Table of lattice parameter a and Poisson's ratio for crystals of the Cu3Au type

The data set covers 6 crystals of the Cu3Au type. For each crystal it gives lattice parameter a and Poisson's ratio, calculated with MACE-MPA-0 using MACE 0.3.16.

```
crystal   a (Å)  Poisson's ratio
AlNi3    3.5614            0.297
Ni3Ge    3.5763            0.306
AlPd3    3.9189            0.333
AlPt3    3.9230            0.335
AgPd3    3.9987            0.348
GaFe3    3.6604            0.352
```

Where the Poisson's ratio is higher, the lattice parameter a is usually larger too. GaFe3 and AlPt3 run against this tendency. The Poisson's ratio of GaFe3 is higher, at 0.352 against 0.335. Yet its lattice parameter a is smaller, at 3.6604 Å against 3.9230 Å. The series AlNi3 0.297, AlPd3 0.333, AlPt3 0.335 replaces one element by the next one down its group. Each step raises the Poisson's ratio. The Poisson's ratio ranges from 0.297 for AlNi3 to 0.352 for GaFe3.